**Density of states near the Fermi level and work function of films with (110) faces**

We calculated the density of states near the Fermi level and work function of 21 films with (110) faces with r2SCAN, using the unnamed code, and collect the values below.

| crystal | crystal structure | film | DOS within 0.2 eV of the Fermi level (states/eV per atom) | work function (eV) |
|---|---|---|---|---|
| Cu(110) | – | 9 Å, Cu at the surface | 0.27 | 4.35 |
| ScAl2GaP4(110) | P4/mmm | 10.3 Å | 0.28 | 4.73 |
| Al2CuIr(110) | Cmme | 8.7 Å | 0.36 | 4.79 |
| Y4TaN5(110) | I4 | 15.8 Å | 0.36 | 2.65 |
| TiN(110) | rock salt | 8.9 Å | 0.38 | 2.93 |
| InAuSn(110) | C2/m | 10.7 Å | 0.42 | 4.22 |
| AlNiCu2(110) | F-43m | 10.1 Å | 0.46 | 4.88 |
| ZnAlIr4B4(110) | C2/m | 11.3 Å | 0.46 | 4.85 |
| AlNi(110) | – | 12 Å, Al at the surface | 0.46 | 4.86 |
| MnAl2Ni(110) | P4/mmm | 9.9 Å | 0.50 | 4.58 |
| InSn(110) | P4/mmm | 9.4 Å | 0.51 | 4.18 |
| TiRu2Si(110) | Heusler | 6.3 Å | 0.56 | 4.40 |
| TiAlAg2(110) | P4/mmm | 8.4 Å | 0.61 | 4.26 |
| TiVSi2Ge2(110) | F222 | 10.3 Å | 0.62 | 4.15 |
| Sc5GeTe4(110) | I4/m | 12.9 Å | 0.64 | 3.25 |
| Al2CoRu(110) | P4/mmm | 10.3 Å | 0.66 | 4.80 |
| Ta5CoMo4(110) | – | 9 Å, Co at the surface | 0.78 | 4.74 |
| Hf2TlCd(110) | – | 9 Å, Tl at the surface | 0.87 | 4.01 |
| Ta5RuW4(110) | P4/mmm | 4.5 Å | 1.23 | 4.63 |
| Th(110) | fcc | 8.8 Å | 1.40 | 2.86 |
| Ti2AlGa(110) | Pmmm | 4.6 Å | 1.40 | 4.35 |

Crystals that contain copper (3 in the table) reach a mean density of states near the Fermi level of 0.36 states/eV per atom, compared with 0.67 states/eV per atom for the rest. Sorting the crystals by density of states near the Fermi level gives no recognizable pattern in the work function.